We calculate the ionisation energy, electron affinity and minimum direct gap of 10 films that contain indium. We use RPBE and run the calculations in VASP. The table below shows the results. The geometries are those relaxed with PBEsol, not with the method used for the values.

<table>
<tr><th>crystal</th><th>crystal structure</th><th>film</th><th>ionisation energy (eV)</th><th>electron affinity (eV)</th><th>minimum direct gap (eV)</th></tr>
<tr><td>In2S3(0001)</td><td>R-3c</td><td>5.9 Å</td><td>5.795</td><td>4.276</td><td>1.53</td></tr>
<tr><td>InAs(110)</td><td>zinc blende</td><td>8.6 Å</td><td>4.808</td><td>3.865</td><td>0.94</td></tr>
<tr><td>Sc3In2N5(010)</td><td>Immm</td><td>9.1 Å</td><td>3.849</td><td>2.822</td><td>1.03</td></tr>
<tr><td>Lu3InN4(010)</td><td>C2/m</td><td>8.3 Å</td><td>3.251</td><td>2.886</td><td>0.42</td></tr>
<tr><td>GaInO3(100)</td><td>C2/m</td><td>12.7 Å</td><td>6.514</td><td>4.541</td><td>2.02</td></tr>
<tr><td>InN(11-20)</td><td>wurtzite</td><td>5.3 Å</td><td>5.032</td><td>4.567</td><td>0.47</td></tr>
<tr><td>GaInSb2(11-20)</td><td>P3m1</td><td>6.7 Å</td><td>4.786</td><td>4.250</td><td>0.98</td></tr>
<tr><td>Al2InAsP2(11-20)</td><td>P3m1</td><td>6.0 Å</td><td>5.342</td><td>4.809</td><td>0.62</td></tr>
<tr><td>In2TeS(100)</td><td>Pmn2_1</td><td>6.3 Å</td><td>4.824</td><td>4.567</td><td>0.32</td></tr>
<tr><td>GaInTe2(11-20)</td><td>R-3m</td><td>4.2 Å</td><td>5.053</td><td>4.540</td><td>0.51</td></tr>
</table>

The table shows a trend. The electron affinity is usually larger in crystals whose ionisation energy is higher. An exception is In2S3(0001) against In2TeS(100): In2S3(0001) has the higher ionisation energy of the two (5.795 eV against 4.824 eV), yet its electron affinity of 4.276 eV is smaller than that of In2TeS(100) (4.567 eV). GaInO3(100) and Al2InAsP2(11-20) give one more counterexample. Here GaInO3(100) has the higher ionisation energy: 6.514 eV versus 5.342 eV. But the electron affinity of GaInO3(100) is 4.541 eV, and that value is smaller than the 4.809 eV of Al2InAsP2(11-20). The mean ionisation energy is 4.044 eV for the 3 crystals that contain nitrogen and 5.303 eV for all others.